We calculated the minimum direct gaps for 9 crystals of space group Imm2 using PBEsol in CP2K, and the results are gathered in the table. Structures were relaxed with r2SCAN first, and the properties were then calculated on those fixed structures with a different method. The mean atomic mass column is derived from the formula and is not a computed property.

| crystal | minimum direct gap (eV) | mean atomic mass (u) |
|---|---|---|
| Hf2SiGeO8 | 2.45 | 48.81 |
| LaAl2BiO6 | 3.28 | 49.78 |
| Al5AsP3N | 1.17 | 31.68 |
| Zr2SiGeO8 | 2.32 | 34.26 |
| ScGa2InO6 | 2.33 | 39.52 |
| ZnSiO3 | 2.47 | 28.29 |
| LuYGa2O6 | 3.70 | 49.93 |
| SiGeSn2O8 | 1.69 | 38.84 |
| Ti2SiGeO8 | 1.39 | 27.04 |

At 3.70 eV, LuYGa2O6 tops the table in minimum direct gap, while Al5AsP3N sits at the bottom with 1.17 eV. As a rough rule in this set, the higher the mean atomic mass, the larger the minimum direct gap, with some pairs breaking the pattern. The trend does not hold for SiGeSn2O8 compared with ZnSiO3. Although SiGeSn2O8 has the higher mean atomic mass, 38.84 u against 28.29 u, its minimum direct gap of 1.69 eV is smaller than the 2.47 eV of ZnSiO3.